For 11 films that contain chlorine we calculated the band gap, electron affinity and ionisation energy with LDA in VASP 6.6.1, and the results are in the table below. The structures used here come from an earlier relaxation with r2SCAN.

<table>
<tr><th>crystal</th><th>crystal structure</th><th>film</th><th>band gap (eV)</th><th>electron affinity (eV)</th><th>ionisation energy (eV)</th></tr>
<tr><td>CuAgCl2(001)</td><td>–</td><td>11 Å, Cu at the surface</td><td>0.33</td><td>5.3</td><td>5.6</td></tr>
<tr><td>LiAgCl2(001)</td><td>–</td><td>11 Å, Li at the surface</td><td>1.84</td><td>3.8</td><td>5.6</td></tr>
<tr><td>YClO(100)</td><td>P4/nmm</td><td>3.9 Å</td><td>4.85</td><td>2.7</td><td>7.5</td></tr>
<tr><td>RbCl(001)</td><td>rock salt</td><td>6.7 Å</td><td>4.59</td><td>1.6</td><td>6.2</td></tr>
<tr><td>NaAgCl2(001)</td><td>–</td><td>11 Å, Na at the surface</td><td>1.57</td><td>3.4</td><td>5.0</td></tr>
<tr><td>KCl(110)</td><td>CsCl type</td><td>13.2 Å</td><td>4.15</td><td>1.6</td><td>5.8</td></tr>
<tr><td>AgCl(001)</td><td>–</td><td>11 Å, Ag at the surface</td><td>0.86</td><td>5.0</td><td>5.9</td></tr>
<tr><td>RbK2Cl3(010)</td><td>Immm</td><td>6.4 Å</td><td>4.71</td><td>1.6</td><td>6.3</td></tr>
<tr><td>Rb2TeCl6(111)</td><td>Fm-3m</td><td>12.2 Å</td><td>2.53</td><td>3.8</td><td>6.4</td></tr>
<tr><td>CsAgCl2(001)</td><td>Cmcm</td><td>8.3 Å</td><td>2.56</td><td>3.2</td><td>5.7</td></tr>
<tr><td>Rb2PdCl6(111)</td><td>Fm-3m</td><td>22.8 Å</td><td>1.17</td><td>5.7</td><td>6.8</td></tr>
</table>

Of all crystals in the table, YClO(100) has the largest band gap (4.85 eV) and CuAgCl2(001) the smallest band gap (0.33 eV). On the whole, the band gap and the electron affinity move in opposite directions: a larger band gap tends to come with a smaller electron affinity. YClO(100) and RbCl(001) go the other way. Although the band gap of YClO(100) (4.85 eV) is larger than that of RbCl(001) (4.59 eV), the electron affinity of YClO(100) (2.7 eV) is larger than that of RbCl(001) (1.6 eV). Crystals that contain silver (5 of them) have a mean band gap of 1.43 eV, compared with 3.67 eV for the others.